Computed density, volume per atom and elastic constant C13 of crystals of space group P-6m2 that contain molybdenum

The table below lists the density, volume per atom and elastic constant C13 of 8 crystals of space group P-6m2 that contain molybdenum, calculated with SevenNet-0 in SevenNet 0.13.0.

| crystal | density (g/cm³) | volume per atom (Å³) | C13 (GPa) |
|---|---|---|---|
| Zr3MoN4 | 7.582 | 11.7 | 188.1 |
| TiCu2Mo | 7.973 | 14.1 | 102.9 |
| VMo2N3 | 8.130 | 9.7 | 172.8 |
| NbNi6Mo | 9.289 | 12.1 | 155.3 |
| NbCo6Mo | 9.502 | 11.9 | 176.1 |
| NbRh6Mo | 11.370 | 14.7 | 200.4 |
| NbPt6Mo | 17.797 | 15.9 | 204.5 |
| NbIr6Mo | 18.564 | 15.0 | 247.9 |

At the upper end of the elastic constant C13 values is NbIr6Mo with 247.9 GPa. At the lower end is TiCu2Mo with 102.9 GPa. The elastic constant C13 and the density broadly rise together. Crystals with a higher elastic constant C13 mostly also have a higher density. This does not hold for Zr3MoN4 and NbNi6Mo. Although the elastic constant C13 of Zr3MoN4 is higher (188.1 GPa compared with 155.3 GPa), its density is lower (7.582 g/cm³ compared with 9.289 g/cm³). Along NbCo6Mo 176.1 GPa, NbRh6Mo 200.4 GPa, NbIr6Mo 247.9 GPa, where a single element moves down its group, each step gives a larger elastic constant C13.